### Crystals of space group Im-3m that contain tin: volume per atom and band gap

For this table I ran VASP with PBEsol on 9 crystals of space group Im-3m that contain tin and took their volume per atom and band gap from the output.

```
crystal	volume per atom (Å³)	band gap (eV)
Al3Ni4Sn	12.642	0.00
BaSr3Sn4O12	13.597	1.15
Ba3SrSn4O12	13.956	0.84
Ca12SiSn3O4	21.438	0.00
Pd3Sn7	22.115	0.00
Pt3Sn7	22.277	0.00
Cs4Sn3PbCl12	33.977	0.83
Cs4Sn3PbI12	47.336	0.38
Cs4SnPb3I12	48.511	0.88
```

Band gap and volume per atom don't seem to be connected here in any obvious way. Ba3SrSn4O12 and Cs4Sn3PbCl12 have nearly the same band gap (0.84 eV and 0.83 eV), but their volumes per atom differ clearly: 13.956 Å³ and 33.977 Å³.